### Longitudinal speed of sound and transverse speed of sound for a set of crystals of three elements

Here are calculated values for 7 crystals of three elements, covering longitudinal speed of sound and transverse speed of sound, obtained with PBEsol using the unnamed code.

\begin{tabular}{lrrr}
\hline
crystal & structure & longitudinal speed of sound (km/s) & transverse speed of sound (km/s) \\
\hline
ZrMoSi & Fmmm & 6.60 & 3.81 \\
ZrHf3N4 & P4/mmm & 6.38 & 3.67 \\
ScAlAu & P6\_3mc & 4.67 & 2.61 \\
TiPtGe & half-Heusler & 5.01 & 2.52 \\
LiAsSe2 & C2/m & 3.38 & 1.98 \\
Ba4Cl5F3 & Pm & 3.49 & 1.62 \\
Hg3PbS4 & P-43m & 2.97 & 1.00 \\
\hline
\end{tabular}

The longitudinal speed of sound is highest for ZrMoSi, at 6.60 km/s, and lowest for Hg3PbS4, at 2.97 km/s. On the whole, a higher transverse speed of sound goes along with a higher longitudinal speed of sound in this set. This does not hold for ScAlAu and TiPtGe: the transverse speed of sound of ScAlAu is higher (2.61 km/s compared with 2.52 km/s), but its longitudinal speed of sound is lower, 4.67 km/s against 5.01 km/s.